This table summarises the elastic constant C44, elastic constant C33, formation energy and elastic constant C12 of 7 crystals that contain oxygen. Each value comes from a SevenNet-l3i5 calculation run in SevenNet 0.13.0. The calculations cannot confirm that all of these crystals can be made. Some have so far been described only on paper.

```
crystal     structure  C44 (GPa)  C33 (GPa)  formation energy (eV/atom)  C12 (GPa)
Rb3K3Au2O2      P-4m2          8      35.42                       -0.74       9.16
YAgO2            R-3m         10     260.03                       -2.27      59.10
Mg4SiGeO8        P3m1         65     314.83                       -2.52      75.30
Ba2GaSbO6      P4/mmm         94     153.50                       -2.13      78.48
Mg2ZnCdO4      P4/mmm         73     241.46                       -1.82     121.06
La2YAl3O9       P-3m1         67     382.89                       -3.27     122.42
ScZrTaO6       P4_2nm         83     413.67                       -3.21     171.64
```

- Rb3K3Au2O2 tops the table for formation energy with -0.74 eV/atom, while La2YAl3O9 comes last with -3.27 eV/atom.
- On the whole, the formation energy tends to fall as the elastic constant C33 rises.
- Compare Mg2ZnCdO4 with Ba2GaSbO6: the former has the higher elastic constant C33, at 241.46 GPa against 153.50 GPa, but its formation energy of -1.82 eV/atom is higher than the -2.13 eV/atom of Ba2GaSbO6.